Table of longitudinal speed of sound and transverse speed of sound for crystals that contain platinum

The table below lists 11 crystals that contain platinum with their longitudinal speed of sound and transverse speed of sound, all calculated with PBE in GPAW 26.7.0.

| crystal | longitudinal speed of sound (km/s) | transverse speed of sound (km/s) |
|---|---|---|
| Nb6AuPt (Pm-3) | 5.192 | 2.67 |
| PtAs2 (Pa-3) | 4.864 | 2.82 |
| PtRe (Pmma) | 4.845 | 2.51 |
| ZrPtSn (half-Heusler) | 4.624 | 2.49 |
| Cu6AuPt (Fm-3m) | 4.375 | 2.19 |
| MnPt3 (Cu3Au type) | 4.364 | 2.25 |
| ZnPt (P4/mmm) | 4.184 | 2.07 |
| AgPt (P4/mmm) | 3.735 | 1.66 |
| AuPt (R-3m) | 3.589 | 1.52 |
| PtSn2 (fluorite) | 3.473 | 1.53 |
| LaPt2Sn (P4/mmm) | 3.257 | 1.33 |

- The highest longitudinal speed of sound in the table belongs to Nb6AuPt (5.192 km/s). The lowest longitudinal speed of sound belongs to LaPt2Sn (3.257 km/s).
- Crystals with a higher transverse speed of sound mostly have a higher longitudinal speed of sound as well, although this is a tendency rather than a strict rule.
- Compare PtAs2 with Nb6AuPt. Although the transverse speed of sound of PtAs2 (2.82 km/s) is higher than that of Nb6AuPt (2.67 km/s), the longitudinal speed of sound of PtAs2 (4.864 km/s) is lower than that of Nb6AuPt (5.192 km/s).
- The 3 crystals that contain tin have a mean longitudinal speed of sound of 3.785 km/s, while the others have a mean of 4.393 km/s.